For 9 crystals of space group P4/nmm, the maximum atomic spin moment, volume per atom and band gap on the k-point mesh were calculated with PBE+U in VASP. The values are given below. A gap below 0.1 eV counts as zero.

```
crystal      max. spin moment of an atom (μB)  volume per atom (Å³)  gap on the k-point mesh (eV)
GdPt2Si2                                 6.92                 17.65                          0.00
GdOs2As2                                 6.91                 18.26                          0.00
GdPdRhSi2                                6.91                 17.18                          0.00
EuPt2As2                                 6.71                 20.26                          0.00
EuCo4Ni6Si2                              6.64                 12.25                          0.00
CsRbMn2F8                                3.86                 16.65                          0.50
CsRbCo2F8                                3.23                 16.44                          2.29
LiCo2SbO4                                2.65                 13.22                          1.63
CsLaVO4                                  1.00                 16.44                          2.02
```

The volume per atom and the maximum atomic spin moment tend to increase together. An exception is CsLaVO4: its volume per atom is larger than that of EuCo4Ni6Si2 (16.44 Å³ against 12.25 Å³), yet its maximum atomic spin moment is smaller (1.00 μB against 6.64 μB). Of all entries, the volume per atom is largest for EuPt2As2, at 20.26 Å³, and smallest for EuCo4Ni6Si2, at 12.25 Å³.